## Results for films that contain carbon: surface energy and mean nearest-neighbour distance

Below are calculated surface energy and mean nearest-neighbour distance for 9 films that contain carbon. The values come from PBEsol calculations run in GPAW.

```
crystal,crystal structure,film,surface energy (J/m²),mean nearest-neighbour distance (Å)
K2Sn2TeC(11-20),P3m1,5.7 Å,0.09,2.631
BaP2C(10-10),R-3m,7.5 Å,0.13,1.988
GeSn2C(11-20),R3m,3.9 Å,0.56,2.214
Si2GeC(100),Pmn2_1,6.5 Å,0.88,1.982
Si4GeC(100),Imm2,5.4 Å,1.24,2.128
HfC(001),rock salt,6.9 Å,2.00,2.263
TaC(10-10),P6_3mc,8.8 Å,2.19,2.033
Ta2GaC(10-10),P6_3/mmc,13.4 Å,3.11,2.299
SiC(10-10),NiAs type,9.9 Å,3.31,1.994
```

Of all entries, the surface energy is highest for SiC(10-10), at 3.31 J/m², and lowest for K2Sn2TeC(11-20), at 0.09 J/m². Sorting by surface energy leaves the mean nearest-neighbour distance without a recognizable pattern.